# Volume per atom and formation energy for a set of crystals of space group I-4m2 that contain selenium

The table below lists the volume per atom and formation energy of 8 crystals of space group I-4m2 that contain selenium, calculated with revPBE+D3(BJ) in CP2K.

<table>
<tr><th>crystal</th><th>volume per atom (Å³)</th><th>formation energy (eV/atom)</th></tr>
<tr><td>Zn2HgTe2Se</td><td>28.1</td><td>-0.3704</td></tr>
<tr><td>Zn5TeSe4</td><td>23.5</td><td>-0.5766</td></tr>
<tr><td>Hg5TeSe4</td><td>30.4</td><td>-0.0963</td></tr>
<tr><td>Mg5TeSe4</td><td>27.1</td><td>-1.0695</td></tr>
<tr><td>Cd2HgTe2Se</td><td>32.4</td><td>-0.3480</td></tr>
<tr><td>Cd2HgSe2S</td><td>27.5</td><td>-0.4600</td></tr>
<tr><td>Cd2PbSe2S</td><td>30.8</td><td>-0.4654</td></tr>
<tr><td>Cd5TeSe4</td><td>29.6</td><td>-0.4571</td></tr>
</table>

The largest volume per atom belongs to Cd2HgTe2Se, at 32.4 Å³. The smallest belongs to Zn5TeSe4, at 23.5 Å³. In most cases, the crystal with the higher formation energy also has the larger volume per atom. Against the tendency, the volume per atom of Zn2HgTe2Se is smaller than that of Cd2PbSe2S (28.1 Å³ against 30.8 Å³), even though Zn2HgTe2Se has the higher formation energy (-0.3704 eV/atom against -0.4654 eV/atom). Down one group (Zn5TeSe4 23.5 Å³, Cd5TeSe4 29.6 Å³, Hg5TeSe4 30.4 Å³), the volume per atom increases without exception. Splitting the table helps here: 4 crystals contain cadmium, with a mean volume per atom of 30.1 Å³, while the other crystals average 27.3 Å³.